For 15 films that contain gallium, the electron affinity and band gap were calculated with PBE using GPAW 26.7.0, and the results are collected in the following table. All structures entering these calculations had previously been relaxed with LDA.

```
crystal	crystal structure	film	electron affinity (eV)	band gap (eV)
GaP(0001)	R-3m	6.3 Å	2.955	1.664
Ga3SbP2(11-20)	P3m1	4.0 Å	3.637	1.645
AlGaSbAs(11-20)	R3m	4.1 Å	3.671	1.490
Ga3AsP2(11-20)	P3m1	3.9 Å	3.686	1.754
GaBSbAs(11-20)	R3m	3.8 Å	3.787	1.183
AlGaInAs3(11-20)	–	8 Å, As at the surface	3.856	1.115
GaSb(11-20)	wurtzite	12.8 Å	3.864	0.732
GaAl3As4(010)	Cm	9.9 Å	3.886	1.470
Al2Ga2In2As5P(11-20)	–	8 Å, P at the surface	3.906	1.157
Ga2SbP(11-20)	–	8 Å, Sb at the surface	3.978	0.878
AlGa2Sb3(11-20)	P3m1	8.6 Å	4.002	0.624
Ga4SbAsP2(11-20)	–	8 Å, As at the surface	4.043	0.971
GaIn3Te4(100)	I-42m	4.1 Å	4.144	0.395
Al2Ga3P5(010)	Cm	7.7 Å	4.263	1.271
GaInTe2(11-20)	R-3m	4.2 Å	4.686	0.427
```

The band gap and the electron affinity broadly move in opposite directions. Where the band gap is larger, the electron affinity is usually smaller. The trend does not hold for every pair. For Al2Ga3P5(010) the band gap is 1.271 eV, larger than the 0.732 eV of GaSb(11-20), but the electron affinity of Al2Ga3P5(010) is 4.263 eV, which is larger than the 3.864 eV found for GaSb(11-20).